Computed mean nearest-neighbour distance, minimum optical phonon frequency and bulk modulus for crystals of space group P-43m

For 8 crystals of space group P-43m, the mean nearest-neighbour distance, minimum optical phonon frequency and bulk modulus were calculated with PET-OMat-S. The calculations were performed with UPET, and the results are collected in the table.

```
crystal     mean nearest-neighbour distance (Å)  min. optical phonon at Γ (cm⁻¹)  bulk modulus (GPa)
Na3CaYTe4                                  3.03                               22                  26
Mg3Cu3Bi4                                  2.79                              -42                  43
Na2Cd3Se4                                  2.75                               44                  32
Zr4Co4Sb3P                                 2.58                               97                 127
ZnCd3Se4                                   2.57                               43                  46
Mg3Cu3As4                                  2.52                               41                  64
GaB3P4                                     2.06                              180                 128
Al3InN4                                    1.95                              195                 172
```

The highest bulk modulus in the table is found for Al3InN4, at 172 GPa, and the lowest for Na3CaYTe4, at 26 GPa. Where the bulk modulus is higher, the mean nearest-neighbour distance is mostly smaller. An exception to this trend is Mg3Cu3Bi4: its bulk modulus is higher than that of Na2Cd3Se4 (43 GPa vs 32 GPa), yet its mean nearest-neighbour distance is larger (2.79 Å vs 2.75 Å). A similar bulk modulus does not imply a similar mean nearest-neighbour distance, as the comparison of Zr4Co4Sb3P (127 GPa, 2.58 Å) with GaB3P4 (128 GPa, 2.06 Å) shows. By convention, imaginary phonon frequencies are reported as negative values in the table. Any such value indicates that the structure is unstable in the form considered.